This table holds calculated Poisson's ratio, volume per atom and elastic constant C12 for 16 crystals of space group P3m1. The calculations used SevenNet-0 as implemented in SevenNet.

```
crystal    Poisson's ratio  volume per atom (Å³)  C12 (GPa)
NbW2CN2             0.3602                 10.77      286.1
TiNbWN3             0.4019                 10.39      270.2
CrMoN2              0.4012                  9.73      236.9
TiNbCrN3            0.3622                  9.88      212.2
AlGaB2N4            0.3076                  8.48      196.0
TiNbMoN3            0.3926                 10.30      193.6
ScGa2InO6           0.3674                 11.96      177.5
LuYO3               0.3916                 13.32      152.4
TaSiC2              0.3437                 12.20      150.4
CoNiCu              0.3665                 11.28      146.5
LaGdO3              0.3868                 15.55      124.9
Zn2CuO3             0.3968                 12.18      121.4
Al2NiCu             0.3804                 13.53      121.0
AlNiCu              0.3637                 12.51      110.2
AlTlAsP             0.3524                 26.24       43.7
AlGaInAs3           0.3169                 25.57       38.2
```

Where the elastic constant C12 is higher, the volume per atom is usually smaller. NbW2CN2 has a higher elastic constant C12 than AlGaB2N4 (286.1 GPa against 196.0 GPa). Its volume per atom is nevertheless larger: 10.77 Å³ against 8.48 Å³. Of the listed crystals, 6 contain nitrogen. Their mean elastic constant C12 is 232.5 GPa, against 118.6 GPa for the remainder. Along TiNbCrN3 212.2 GPa, TiNbMoN3 193.6 GPa, TiNbWN3 270.2 GPa, one element moves down its group, and the elastic constant C12 goes up at some steps and down at others. Range of the elastic constant C12: from 38.2 GPa for AlGaInAs3 to 286.1 GPa for NbW2CN2.